## Calculated formation energy, density and mean nearest-neighbour distance of crystals of four elements

This section collects formation energy, density and mean nearest-neighbour distance for 13 crystals of four elements. The values are results of PW91 calculations carried out with Quantum ESPRESSO 7.5. The mean atomic mass listed in the table is not a calculated result. It follows directly from the chemical formula.

<table>
<tr><th>crystal</th><th>structure</th><th>formation energy (eV/atom)</th><th>density (g/cm³)</th><th>mean nearest-neighbour distance (Å)</th><th>mean atomic mass (u)</th></tr>
<tr><td>SnPbTeS</td><td>P4/mmm</td><td>−0.325</td><td>6.583</td><td>3.1094</td><td>121</td></tr>
<tr><td>HfTaCN</td><td>P4/mmm</td><td>−1.173</td><td>13.930</td><td>2.2497</td><td>96</td></tr>
<tr><td>Na2InAuP2</td><td>P-4m2</td><td>−0.248</td><td>5.349</td><td>2.7948</td><td>70</td></tr>
<tr><td>HfNb2CN2</td><td>P-3m1</td><td>−1.173</td><td>9.875</td><td>2.2172</td><td>67</td></tr>
<tr><td>Zr2HfCN2</td><td>P-3m1</td><td>−1.557</td><td>8.991</td><td>2.2774</td><td>67</td></tr>
<tr><td>HfTiCN</td><td>P4/mmm</td><td>−1.397</td><td>9.453</td><td>2.2200</td><td>63</td></tr>
<tr><td>Na2InAgP2</td><td>P-4m2</td><td>−0.263</td><td>4.185</td><td>2.7869</td><td>55</td></tr>
<tr><td>HfTi2CN2</td><td>P-3m1</td><td>−1.518</td><td>8.199</td><td>2.1779</td><td>52</td></tr>
<tr><td>TiNb2MoN4</td><td>P-3m1</td><td>−1.011</td><td>7.670</td><td>2.1832</td><td>48</td></tr>
<tr><td>Na2InCuP2</td><td>P-4m2</td><td>−0.279</td><td>3.908</td><td>2.7317</td><td>48</td></tr>
<tr><td>Sc2GaInN4</td><td>Pmm2</td><td>−0.860</td><td>5.983</td><td>2.2079</td><td>41</td></tr>
<tr><td>Na2LiInP2</td><td>P-4m2</td><td>−0.504</td><td>3.022</td><td>2.7360</td><td>38</td></tr>
<tr><td>K2Na2PCl</td><td>Pmn2_1</td><td>−0.821</td><td>1.790</td><td>2.9971</td><td>32</td></tr>
</table>

There is a general tendency for the mean nearest-neighbour distance to be larger in crystals whose formation energy is higher. Against this trend, TiNb2MoN4 has a higher formation energy than Zr2HfCN2 (−1.011 eV/atom versus −1.557 eV/atom), and still the mean nearest-neighbour distance of TiNb2MoN4 is smaller: 2.1832 Å against 2.2774 Å. Each step down the group in the series Na2InCuP2 2.7317 Å, Na2InAgP2 2.7869 Å, Na2InAuP2 2.7948 Å brings a higher value of the mean nearest-neighbour distance. The largest mean nearest-neighbour distance in the table belongs to SnPbTeS, at 3.1094 Å, and the smallest to HfTi2CN2, at 2.1779 Å.

PW91 usually gives volumes slightly larger than measured ones, and therefore densities that are slightly too low.